The volumes per atom of crystals of space group P-6m2

The volumes per atom of 7 crystals of space group P-6m2 are listed below. They were computed with SIESTA, using vdW-DF-C09. The mean atomic mass in the table was not calculated. It is taken from the formula.

| crystal | mean atomic mass (u) | volume per atom (Å³) |
|---|---|---|
| TiWO4 | 49.28 | 11.198 |
| AlBPN | 20.69 | 14.110 |
| In3Pd8Bi | 117.07 | 17.009 |
| TaNbW2S8 | 74.83 | 17.991 |
| LiMg7 | 22.13 | 22.064 |
| AlBAs2 | 46.91 | 22.502 |
| AlInTe2 | 99.25 | 33.162 |

The volume per atom does not follow the mean atomic mass in any clear way in this table.